The table lists the work function and density of states near the Fermi level of 10 films with (010) faces. All values were calculated with PBEsol in SIESTA 5.4.2. Structural relaxation was done separately, using PBE.

```
crystal        crystal structure    film  work function (eV)  DOS within 0.2 eV of the Fermi level (states/eV per atom)
NbW(010)                    Cmme   4.6 Å               4.312                                                        1.2
Hf3CN2(010)                 Immm   9.1 Å               2.395                                                        0.2
W3Mo2(010)                  Fmmm   9.0 Å               4.514                                                        0.9
Pt2SiGe(010)              P2_1/m   5.5 Å               4.712                                                        0.5
Ru2AsP(010)               Pmc2_1  19.4 Å               3.992                                                        0.5
HfTiSi2(010)              P2_1/m   7.4 Å               3.598                                                        0.6
CoNiCu(010)                 Imm2   7.2 Å               4.497                                                        1.3
RhSi(010)                 P2_1/c   9.2 Å               4.559                                                        0.3
HfTiN(010)                  Cmmm  15.1 Å               3.143                                                        0.8
Ta2NbCN2(010)               Amm2   4.6 Å               4.249                                                        1.0
```

Of all crystals listed, CoNiCu(010) has the highest density of states near the Fermi level (1.3 states/eV per atom). Hf3CN2(010) has the lowest density of states near the Fermi level (0.2 states/eV per atom). The data give no sign of a systematic connection between work function and density of states near the Fermi level. CoNiCu(010) and RhSi(010) are almost equal in work function. They are far apart in density of states near the Fermi level: 1.3 states/eV per atom against 0.3 states/eV per atom. Their values of work function are 4.497 eV and 4.559 eV. Averaged over the 3 crystals that contain silicon, the density of states near the Fermi level is 0.5 states/eV per atom. Averaged over the rest, it is 0.8 states/eV per atom.